Band gaps were calculated for 8 crystals that contain oxygen with r2SCAN+rVV10 in VASP and are collected below. Crystal structures were relaxed with HSE06 before these calculations. The mean atomic mass column comes from the formula, not from the calculations.

```
crystal    structure  band gap (eV)  mean atomic mass (u)
ScTaPb2O6     P2_1/c           2.98                  73.6
AlBiO3           R3c           3.47                  56.8
LaGaAu2O4       C2/m           1.33                  83.3
Zr3SnO8         Immm           3.19                  43.4
Ta3NbO10          Cm           2.39                  56.8
TaBiO4      I4_1/amd           3.30                  75.7
SnO2          rutile           1.74                  50.2
KNaNb2O6      P4/mmm           2.02                  34.4
```

No clear relation between mean atomic mass and band gap in this table.